## Listing of substitution energy, change in volume per atom and distance to the site's neighbours for antimony-doped crystals

Below are 6 antimony-doped crystals with their substitution energy, change in volume per atom and distance to the site's neighbours, each calculated in MACE 0.3.16 using MACE-MPA-0.

| crystal | crystal structure | defect | substitution energy (eV) | change in volume (%) | mean distance to neighbours (Å) |
|---|---|---|---|---|---|
| Zn4BeTe4Se | R3m | Sb-doped, cell of 30 atoms | 2.435 | 1.869 | 3.0065 |
| W | bcc | Sb-doped, cell of 32 atoms | 2.322 | 0.600 | 2.7988 |
| Si7Ge5 | Cm | Sb-doped, cell of 24 atoms | 0.518 | 1.738 | 2.5905 |
| Cd4Te3Se | Pmm2 | Sb-doped, cell of 32 atoms | 1.316 | 1.275 | 2.8009 |
| Cd4TeSe3 | P4/mmm | Sb-doped, cell of 32 atoms | 0.857 | -0.355 | 2.9499 |
| Ga2Ag2Te3S | C2 | Sb-doped, cell of 32 atoms | 0.817 | -0.187 | 2.7073 |

At the top in substitution energy stands Sb-doped Zn4BeTe4Se with 2.435 eV, at the bottom Sb-doped Si7Ge5 with 0.518 eV. Across the table, distances to the site's neighbours and substitution energies mostly rise together.

Not every pair follows the rule. The distance to the site's neighbours of Sb-doped Cd4TeSe3 is larger than that of Sb-doped W, 2.9499 Å against 2.7988 Å, yet its substitution energy, 0.857 eV, is lower than that of Sb-doped W, 2.322 eV. The distance to the site's neighbours hardly separates Sb-doped W (2.7988 Å) from Sb-doped Cd4Te3Se (2.8009 Å), yet the substitution energy does: 2.322 eV for the first, 1.316 eV for the second. Each defect is neutral. Atoms removed or added are exchanged with the pure elements.